The table lists formation energy and minimum direct gap for 11 crystals of space group Fm-3m that contain oxygen. We compute all values with r2SCAN in GPAW 26.7.0.

\begin{tabular}{lrr}
\hline
crystal & formation energy (eV/atom) & minimum direct gap (eV) \\
\hline
Sr3WO6 & -2.85 & 3.299 \\
ScTaPb2O6 & -2.57 & 3.038 \\
Ba2VInO6 & -2.66 & 2.045 \\
Ba2ZrSnO6 & -3.05 & 4.814 \\
TiGe2SnO6 & -1.58 & 2.199 \\
Ba2TaInO6 & -2.96 & 4.812 \\
Ba2ZrHfO6 & -3.62 & 3.897 \\
Ba2YNbO6 & -3.40 & 3.514 \\
Ca2ZrSnO6 & -2.90 & 4.618 \\
Mg2ZrSnO6 & -2.24 & 1.724 \\
Sr2ZrSnO6 & -3.03 & 5.002 \\
\hline
\end{tabular}

The formation energy and the minimum direct gap tend to move in opposite directions: a higher formation energy usually comes with a smaller minimum direct gap. Ba2TaInO6 and Ba2YNbO6 do not fit the tendency. With the higher formation energy (-2.96 eV/atom against -3.40 eV/atom), Ba2TaInO6 still has the larger minimum direct gap (4.812 eV against 3.514 eV).

The calculations say nothing about whether all these crystals can be made. Some exist only on paper.